### Crystals of space group R-3m: calculated Fermi velocities

The table lists the Fermi velocities of 7 crystals of space group R-3m, which we calculate with LDA (VWN) in FLEUR. A relaxation with PBE+D3(BJ) provides the crystal structures for these calculations. We take the mean atomic mass from the formula, not from the calculations.

| crystal | mean atomic mass (u) | mean Fermi velocity (×10⁵ m/s) |
|---|---|---|
| Zn2N | 48 | 6.85 |
| NiTe | 93 | 5.29 |
| TaSe2 | 113 | 5.28 |
| NbSe2 | 84 | 4.74 |
| Ca2N | 31 | 4.34 |
| ZrCl | 63 | 2.38 |
| ZrBr | 86 | 1.98 |

We find no clear link between mean atomic mass and Fermi velocity here.